Computed density, bulk modulus and shear modulus of crystals of space group Cm

The table lists the density, bulk modulus and shear modulus of 10 crystals of space group Cm, calculated at the MACE-MPA-0 level with MACE.

| crystal | density (g/cm³) | bulk modulus (GPa) | shear modulus (GPa) |
|---|---|---|---|
| Na2Mg2SbP | 2.341 | 26.82 | 12.1 |
| Li4SiGeS6 | 2.176 | 33.08 | 16.2 |
| KEuAl2Au2 | 7.196 | 35.77 | 16.2 |
| Ta2Nb4O15 | 5.739 | 98.37 | 30.8 |
| Al2SbP | 3.475 | 70.43 | 33.1 |
| Ge13C3 | 5.516 | 89.10 | 33.1 |
| AlGa5AsP5 | 3.948 | 72.88 | 33.5 |
| ZnSnO3 | 5.880 | 97.96 | 33.8 |
| Hf5Se3S | 10.080 | 83.23 | 41.6 |
| ScAlGaIn3N6 | 5.606 | 123.73 | 56.6 |

Of all entries, ScAlGaIn3N6 shows the highest bulk modulus, 123.73 GPa, whereas the bulk modulus of Na2Mg2SbP, 26.82 GPa, is the lowest. A higher bulk modulus is, for the most part, accompanied by a higher shear modulus. One departure from the trend concerns Ta2Nb4O15 and AlGa5AsP5: the bulk modulus of Ta2Nb4O15 is higher (98.37 GPa versus 72.88 GPa), yet its shear modulus (30.8 GPa) is lower than that of AlGa5AsP5 (33.5 GPa).